# Films that contain calcium compared by density of states near the Fermi level, mean nearest-neighbour distance, work function and surface energy

What follows is a table of 14 films that contain calcium, each given with its density of states near the Fermi level, mean nearest-neighbour distance, work function and surface energy. None of these figures was measured: they come from calculations with PBEsol, carried out in VASP.

| crystal | crystal structure | film | DOS within 0.2 eV of the Fermi level (states/eV per atom) | mean nearest-neighbour distance (Å) | work function (eV) | surface energy (J/m²) |
|---|---|---|---|---|---|---|
| CaSn(010) | Cmcm | 22.9 Å | 0.46 | 3.075 | 2.580 | 0.451 |
| CaBi2(001) | Cmcm | 4.5 Å | 0.82 | 3.064 | 3.715 | 0.572 |
| Ca2P(10-11) | R-3m | 10.6 Å | 0.55 | 2.754 | 2.605 | 0.574 |
| CaSb2(010) | Cmcm | 4.3 Å | 0.84 | 2.933 | 3.943 | 0.608 |
| CaN2(100) | I4/mmm | 7.1 Å | 0.40 | 1.613 | 2.545 | 0.635 |
| CaMn2Sb2(11-20) | P-3m1 | 6.3 Å | 0.69 | 2.630 | 3.855 | 0.654 |
| CaSi(001) | Cmcm | 13.5 Å | 0.26 | 2.727 | 3.302 | 0.875 |
| Ca2N(11-20) | R-3m | 8.9 Å | 0.36 | 2.264 | 2.358 | 0.904 |
| CaIn(100) | I4/mmm | 3.6 Å | 1.12 | 3.054 | 4.100 | 0.967 |
| CaSi2(11-20) | R-3m | 3.8 Å | 0.38 | 2.474 | 3.083 | 1.018 |
| CaCoNiAs2(100) | I-4m2 | 4.0 Å | 0.65 | 2.328 | 4.653 | 1.032 |
| CaNi2P2(100) | I4/mmm | 7.7 Å | 0.50 | 2.329 | 3.942 | 1.382 |
| CaNi2Si2(100) | I4/mmm | 7.9 Å | 0.55 | 2.377 | 4.146 | 1.557 |
| CaFe2AsP(100) | I4mm | 7.7 Å | 0.82 | 2.336 | 4.074 | 1.852 |

As a rule, though not without exceptions, the density of states near the Fermi level rises with the work function. One departure from the rule concerns CaCoNiAs2(100) and CaSb2(010). Although CaCoNiAs2(100) has the larger work function (4.653 eV, compared with 3.943 eV), its density of states near the Fermi level of 0.65 states/eV per atom is lower than the 0.84 states/eV per atom of CaSb2(010). A close match in work function does not guarantee a close match in density of states near the Fermi level. CaIn(100) and CaNi2Si2(100) lie at 4.100 eV and 4.146 eV in the one, yet at 1.12 states/eV per atom and 0.55 states/eV per atom in the other. A mean work function of 4.247 eV is found for the 3 entries that contain nickel, compared with 3.287 eV for the rest. The largest work function in the table belongs to CaCoNiAs2(100) (4.653 eV), the smallest to Ca2N(11-20) (2.358 eV).